We report here the Poisson's ratio and formation energy of 14 crystals of space group R32. Each value comes from a PET-OMat-S calculation run in UPET.

| crystal | Poisson's ratio | formation energy (eV/atom) |
|---|---|---|
| V2Al3As3 | 0.34 | −0.04 |
| Mn2FeTe3 | 0.19 | −0.03 |
| Ti3Ta3Al2 | 0.35 | −0.18 |
| Ag5Sn | 0.37 | −0.02 |
| Ba3SrSi8 | 0.29 | −0.31 |
| Ni3SeS | 0.32 | −0.31 |
| InAu6Bi5 | 0.43 | −0.07 |
| Nb5Mo3 | 0.39 | 0.08 |
| TiCo5 | 0.32 | −0.11 |
| K3Zn2HgSb3 | 0.24 | −0.36 |
| Co5Os | 0.21 | 0.08 |
| Au5Sb | 0.43 | 0.01 |
| Cr3Mo3Sn2 | 0.30 | 0.21 |
| CoOs5 | 0.26 | 0.05 |

At the upper end of the formation energy column stands Cr3Mo3Sn2 with 0.21 eV/atom. At the lower end stands K3Zn2HgSb3 with −0.36 eV/atom. The Poisson's ratio does not follow the formation energy in any evident way for this set of crystals.